Calculated values of mean nearest-neighbour distance, transverse speed of sound and Poisson's ratio for 13 crystals that contain rhenium follow. Method: SevenNet-0. Program: SevenNet 0.13.0.

```json
[
  {"crystal": "Re2WMo5", "structure": "P-4m2", "mean nearest-neighbour distance (Å)": 2.5838, "transverse speed of sound (km/s)": 2.4, "Poisson's ratio": 0.386},
  {"crystal": "YRu2ReSi2", "structure": "Cmmm", "mean nearest-neighbour distance (Å)": 2.5696, "transverse speed of sound (km/s)": 2.3, "Poisson's ratio": 0.379},
  {"crystal": "ReW2Mo", "structure": "Ama2", "mean nearest-neighbour distance (Å)": 2.5854, "transverse speed of sound (km/s)": 2.2, "Poisson's ratio": 0.390},
  {"crystal": "Na3Li2ReO6", "structure": "C2", "mean nearest-neighbour distance (Å)": 2.0384, "transverse speed of sound (km/s)": 2.8, "Poisson's ratio": 0.260},
  {"crystal": "TiReGe", "structure": "P-62m", "mean nearest-neighbour distance (Å)": 2.5760, "transverse speed of sound (km/s)": 1.8, "Poisson's ratio": 0.412},
  {"crystal": "BaReF6", "structure": "R-3m", "mean nearest-neighbour distance (Å)": 2.0912, "transverse speed of sound (km/s)": 1.4, "Poisson's ratio": 0.393},
  {"crystal": "ReMoO6", "structure": "P4mm", "mean nearest-neighbour distance (Å)": 1.8220, "transverse speed of sound (km/s)": 3.7, "Poisson's ratio": 0.283},
  {"crystal": "FeCoNiRe", "structure": "Pmmm", "mean nearest-neighbour distance (Å)": 2.5395, "transverse speed of sound (km/s)": 2.4, "Poisson's ratio": 0.364},
  {"crystal": "Ba2CoReO6", "structure": "Fm-3m", "mean nearest-neighbour distance (Å)": 2.1483, "transverse speed of sound (km/s)": 2.1, "Poisson's ratio": 0.359},
  {"crystal": "ReMo3", "structure": "Pm-3n", "mean nearest-neighbour distance (Å)": 2.5850, "transverse speed of sound (km/s)": 2.5, "Poisson's ratio": 0.385},
  {"crystal": "Re2SiGe", "structure": "P2_1", "mean nearest-neighbour distance (Å)": 2.4180, "transverse speed of sound (km/s)": 1.5, "Poisson's ratio": 0.428},
  {"crystal": "NbRe2Mo", "structure": "C2/m", "mean nearest-neighbour distance (Å)": 2.7313, "transverse speed of sound (km/s)": 1.7, "Poisson's ratio": 0.433},
  {"crystal": "ReW7", "structure": "C2/m", "mean nearest-neighbour distance (Å)": 2.7341, "transverse speed of sound (km/s)": 1.4, "Poisson's ratio": 0.445}
]
```

A higher transverse speed of sound mostly goes with a lower Poisson's ratio in this table. Compare Re2WMo5 and Ba2CoReO6: transverse speed of sound 2.4 km/s against 2.1 km/s, Poisson's ratio 0.386 against 0.359. Despite the higher transverse speed of sound, Re2WMo5 has the higher Poisson's ratio.